For this exercise we calculated the Grüneisen parameter and volume per atom of 11 crystals that contain boron with PBEsol, using VASP, and collected the results in the table. Unlike the other values, the mean atomic mass needs no calculation beyond the formula.

| crystal | structure | Grüneisen parameter at 300 K | mean atomic mass (u) | volume per atom (Å³) |
|---|---|---|---|---|
| B3AsN2 | I-4m2 | 0.98 | 23 | 8.12 |
| NbMo2B6 | R-3m | 1.86 | 39 | 8.81 |
| Ta2AlB6 | R-3m | 1.79 | 50 | 8.86 |
| YScB4 | Pmmm | 1.24 | 30 | 10.88 |
| NbB | Cmcm | 1.46 | 52 | 11.21 |
| AlBAsN | R3m | 0.80 | 32 | 12.38 |
| GaB2P3 | P3m1 | 0.63 | 31 | 14.13 |
| InBP2 | R3m | 0.64 | 47 | 17.86 |
| Al2BAsP2 | I-4m2 | 0.58 | 34 | 17.98 |
| InBAs2 | P-4m2 | 0.75 | 69 | 20.08 |
| LuBS3 | R-3c | 0.18 | 56 | 20.41 |

Crystals with a larger Grüneisen parameter mostly have a smaller volume per atom, although this is a tendency rather than a strict rule. Compare Ta2AlB6 with B3AsN2. Although Ta2AlB6 has the larger Grüneisen parameter of the two (1.79 against 0.98), its volume per atom of 8.86 Å³ is larger than the 8.12 Å³ of B3AsN2. Compare also InBAs2 with GaB2P3. With 0.75 against 0.63, InBAs2 has the larger Grüneisen parameter, while its volume per atom is larger: 20.08 Å³ for InBAs2 and 14.13 Å³ for GaB2P3. Of the crystals in the table, NbMo2B6 has the largest Grüneisen parameter, 1.86, and LuBS3 has the smallest, 0.18.